## Volume per atom, lattice parameter c and lattice parameter b for a set of crystals of space group P1 that contain tellurium

Calculations with r2SCAN in GPAW were carried out for 7 crystals of space group P1 that contain tellurium, and the resulting volume per atom, lattice parameter c and lattice parameter b are tabulated below.

| crystal | volume per atom (Å³) | c (Å) | b (Å) |
|---|---|---|---|
| In2CdTe4 | 35.98 | 8.92 | 7.7455 |
| Li2HgSiTeSe3 | 26.12 | 8.48 | 7.1909 |
| ZnCd2Hg3Te6 | 34.04 | 7.92 | 7.9198 |
| Al4Cu4Te3SeS4 | 22.00 | 11.05 | 5.6496 |
| Al2Cu2TeSeS2 | 21.32 | 10.98 | 5.5780 |
| Al4Cu4TeSe3S4 | 20.68 | 10.87 | 5.5148 |
| Al2CuAgTe4 | 29.14 | 8.72 | 7.5363 |

At one end of the range lies Al4Cu4Te3SeS4, whose lattice parameter c of 11.05 Å is the largest in the table. At the other end lies ZnCd2Hg3Te6, with 7.92 Å. If the crystals are compared pairwise, the one with the larger lattice parameter c mostly has the smaller lattice parameter b.

Exceptions do occur. For In2CdTe4, a lattice parameter c of 8.92 Å is found together with a lattice parameter b of 7.7455 Å, and for Li2HgSiTeSe3, a lattice parameter c of 8.48 Å together with a lattice parameter b of 7.1909 Å. Thus In2CdTe4 has the larger lattice parameter c, but its lattice parameter b is larger. The 3 crystals that contain sulfur have a mean lattice parameter c of 10.97 Å, whereas the mean for the others is 8.51 Å.